Computed surface energy and mean nearest-neighbour distance for films with (010) faces that contain phosphorus

Calculated surface energy and mean nearest-neighbour distance (method PET-MAD-S 1.6, code UPET) are tabulated for 13 films with (010) faces that contain phosphorus.

| crystal | crystal structure | film | surface energy (J/m²) | mean nearest-neighbour distance (Å) |
|---|---|---|---|---|
| SiGeP2(010) | Cm | 6.9 Å | 0.45 | 2.24 |
| In3SbAsP(010) | Cm | 8.7 Å | 0.54 | 2.60 |
| AlGa2P2N(010) | Cm | 3.7 Å | 0.66 | 1.99 |
| Al3GaSb3P(010) | Cm | 6.3 Å | 0.67 | 2.50 |
| Al2SbP(010) | Cm | 8.3 Å | 0.72 | 2.42 |
| Al3Ga2AsP4(010) | Cm | 3.9 Å | 0.74 | 2.30 |
| Al5As4P(010) | Cm | 6.0 Å | 0.91 | 2.40 |
| Al4AsP3(010) | Cm | 5.9 Å | 1.00 | 2.35 |
| ZnP2(010) | Pna2_1 | 10.2 Å | 1.25 | 2.23 |
| Al2B2PN3(010) | Cm | 4.0 Å | 1.26 | 1.65 |
| TaNbAsP(010) | Pc | 9.6 Å | 1.94 | 2.51 |
| OsP2(010) | Pnnm | 14.7 Å | 2.22 | 2.27 |
| TaNbP2(010) | Imm2 | 5.0 Å | 2.83 | 2.46 |

The highest surface energy belongs to TaNbP2(010) and the lowest surface energy to SiGeP2(010). Sorting by mean nearest-neighbour distance leaves the surface energy without a recognizable pattern. For Al3GaSb3P(010) and TaNbAsP(010) the mean nearest-neighbour distance nearly matches (2.50 Å, 2.51 Å), while the surface energy clearly does not (0.67 J/m², 1.94 J/m²).